### Densities of states near the Fermi level of crystals that contain lead

I calculated the densities of states near the Fermi level of 9 crystals that contain lead with LDA in Elk, and the results are in the table below. The crystal structures were relaxed beforehand with a different method, r2SCAN. Unlike the other columns, the mean atomic mass was not calculated but taken from the formula.

```
crystal,structure,DOS within 0.2 eV of the Fermi level (states/eV per atom),mean atomic mass (u)
Si3Pb,P-4m2,0.066,73
PbSbNO2,P4/mmm,0.119,75
CdPbS2,P4/mmm,0.162,96
TiPbSe3,cubic perovskite,0.527,98
RuPbAsP,P3m1,0.590,104
PbS,P4_2/mmc,0.645,120
SrPb3,Cu3Au type,0.379,177
Ir3Pb,Cu3Au type,1.395,196
PtPb2,fluorite,0.510,203
```

There is a general tendency for the density of states near the Fermi level and the mean atomic mass to rise together, though not in every case. This does not hold for PbS and PtPb2. Although PbS has a higher density of states near the Fermi level, 0.645 states/eV per atom against 0.510 states/eV per atom, its mean atomic mass of 120 u is lower than the 203 u of PtPb2. TiPbSe3 and SrPb3 go against the tendency as well: TiPbSe3 has the higher density of states near the Fermi level (0.527 states/eV per atom against 0.379 states/eV per atom), yet its mean atomic mass of 98 u is lower than the 177 u of SrPb3. Ir3Pb has the highest density of states near the Fermi level in the table, 1.395 states/eV per atom, and Si3Pb the lowest, 0.066 states/eV per atom.